This table collects PBEsol+DMFT results for the maximum instantaneous d-shell moment and quasiparticle mass enhancement of 8 crystals that contain niobium. I performed the calculations with w2dynamics 1.1.5 on the bands of Quantum ESPRESSO 7.5. The structures used here had been relaxed beforehand with r2SCAN+D3(BJ), a different method. The DMFT results are for the paramagnetic state at 600 K. Note on the mass column: these values follow from the formulas and were not computed.

| crystal | mean atomic mass (u) | max. instantaneous moment of a d shell (μB) | mass enhancement |
|---|---|---|---|
| TaNbS4 (C2/m) | 67 | 1.7 | 1.092 |
| NbSO (Pm) | 47 | 1.6 | 1.107 |
| NbTe2 (CdI2 type) | 116 | 1.8 | 1.153 |
| NbS2 (P6_3/mmc) | 52 | 1.7 | 1.169 |
| NbO2 (Cm) | 42 | 1.5 | 1.177 |
| NbS2 (Cmcm) | 52 | 1.7 | 1.182 |
| NbPt2Te3Se3 (P3m1) | 123 | 1.8 | 1.193 |
| NbO2 (R3m) | 42 | 1.5 | 1.289 |

Sorting the crystals by mean atomic mass reveals no clear pattern in the quasiparticle mass enhancement. NbO2 (R3m) shows the largest quasiparticle mass enhancement in the table, 1.289, while TaNbS4 shows the smallest, 1.092.